Films that contain nitrogen: density of states near the Fermi level and surface energy

The table below lists the density of states near the Fermi level and surface energy of 10 films that contain nitrogen, calculated with r2SCAN in VASP 6.6.1.

```
crystal,crystal structure,film,DOS within 0.2 eV of the Fermi level (states/eV per atom),surface energy (J/m²)
TaNbCN(11-20),P3m1,9.0 Å,0.522,3.07
Ta5NbN6(10-10),P-62m,9.0 Å,0.255,3.33
Ta2NbCN2(010),Amm2,13.7 Å,0.338,3.36
TiNbN2(001),I4_1/amd,6.4 Å,0.491,1.43
Hf2Ti2C3N(11-20),R-3m,6.3 Å,0.401,3.35
TaNb2CN2(110),I4mm,6.6 Å,0.449,1.55
HfMoN2(11-20),P-6m2,8.8 Å,0.446,2.34
TiNb2N3(010),Cmcm,22.9 Å,0.400,2.21
MgSc2N(11-20),P6_3/mmc,6.4 Å,0.981,1.38
Ti2NbN3(001),I4/mmm,19.2 Å,0.434,1.53
```

On the whole, crystals with a higher surface energy tend to have a lower density of states near the Fermi level, although the trend is not without exceptions. TaNbCN(11-20) is one case that doesn't fit. Its surface energy of 3.07 J/m² is higher than the 1.53 J/m² of Ti2NbN3(001). Its density of states near the Fermi level of 0.522 states/eV per atom is higher than the 0.434 states/eV per atom of Ti2NbN3(001). Among the crystals, 7 contain niobium. Their density of states near the Fermi level averages 0.413 states/eV per atom, and that of the others averages 0.609 states/eV per atom. Of the crystals in the table, MgSc2N(11-20) has the highest density of states near the Fermi level, 0.981 states/eV per atom, and Ta5NbN6(10-10) the lowest, 0.255 states/eV per atom.